# Calculated formation energy and transverse speed of sound for crystals that contain oxygen

I ran SevenNet-0 calculations in SevenNet for 15 crystals that contain oxygen. The table gives their formation energy and transverse speed of sound.

| crystal | structure | formation energy (eV/atom) | transverse speed of sound (km/s) |
|---|---|---|---|
| MgBeO2 | P3m1 | -2.54 | 4.19 |
| Mg2Zn2SiGeO8 | Imm2 | -2.16 | 4.12 |
| Sr2HfTiO6 | Fm-3m | -3.29 | 3.88 |
| Si2Sb2O7 | Fd-3m | -1.81 | 3.57 |
| Y2SiGeO7 | Cm | -2.95 | 3.43 |
| Ba2NbInO6 | P4/mmm | -2.54 | 3.33 |
| Mg2ZnCdO4 | R-3m | -1.93 | 3.23 |
| SiGeO4 | P2_1 | -2.25 | 3.12 |
| Sc2Os2O7 | Fd-3m | -2.04 | 3.02 |
| MgGeO2 | R-3m | -1.57 | 2.94 |
| ZrHfS3O | Amm2 | -1.90 | 2.76 |
| ScInO3 | P2/m | -2.44 | 2.43 |
| HfTiSO | P3m1 | -1.73 | 2.38 |
| Li4CuAgAu2O4 | Fmm2 | -1.06 | 1.83 |
| Ag6SbAsO8 | P23 | -0.63 | 1.26 |

MgBeO2 has the highest transverse speed of sound in the table, at 4.19 km/s. Ag6SbAsO8 has the lowest, at 1.26 km/s. Crystals with a higher transverse speed of sound mostly have a lower formation energy. It is a tendency, not a strict rule. Compare Si2Sb2O7 with ScInO3. Si2Sb2O7 has the higher transverse speed of sound of the two, 3.57 km/s against 2.43 km/s. Its formation energy is still higher, -1.81 eV/atom against -2.44 eV/atom. 4 crystals in the table contain magnesium. Their mean transverse speed of sound is 3.62 km/s, against 2.82 km/s for the others.